Computed values of density of states near the Fermi level, degree of spin polarisation near the Fermi level and maximum atomic spin moment: crystals that contain oxygen

Listed below are 7 crystals that contain oxygen with their density of states near the Fermi level, degree of spin polarisation near the Fermi level and maximum atomic spin moment, as obtained from MS2 calculations in VASP 6.6.1. Mean atomic mass: obtained from the formula, not computed.

| crystal | structure | mean atomic mass (u) | DOS within 0.2 eV of the Fermi level (states/eV per atom) | degree of spin polarisation (%) | max. spin moment of an atom (μB) |
|---|---|---|---|---|---|
| BaFeO3 | cubic perovskite | 48.2 | 0.224 | 18.83 | 3.013 |
| BaRuO3 | cubic perovskite | 57.3 | 0.263 | 70.41 | 1.341 |
| PrO2 | fluorite | 57.6 | 1.566 | 100.00 | 1.281 |
| TaFePb2O6 | P4/mmm | 74.7 | 0.127 | 84.89 | 0.846 |
| Ba2NbRuO6 | P4/mmm | 56.5 | 0.204 | 73.92 | 0.835 |
| TaRuPb2O6 | P4/mmm | 79.2 | 0.223 | 90.13 | 0.759 |
| TiHClO | Pmm2 | 25.1 | 0.377 | 47.72 | 0.329 |

BaFeO3 has the lowest degree of spin polarisation near the Fermi level in the table, at 18.83 %. The highest degree of spin polarisation near the Fermi level, 100.00 %, is found for PrO2. A higher degree of spin polarisation near the Fermi level mostly goes with a higher mean atomic mass in this set. Against the trend, PrO2, although its degree of spin polarisation near the Fermi level (100.00 %) is higher than that of TaFePb2O6 (84.89 %), has a mean atomic mass of 57.6 u, which is lower than the 74.7 u of TaFePb2O6. Splitting the table into the 3 crystals that contain barium and the rest gives a mean degree of spin polarisation near the Fermi level of 54.39 % for the first group and 80.69 % for the second.

The calculations say nothing about whether all of these crystals can be prepared. Some are purely hypothetical.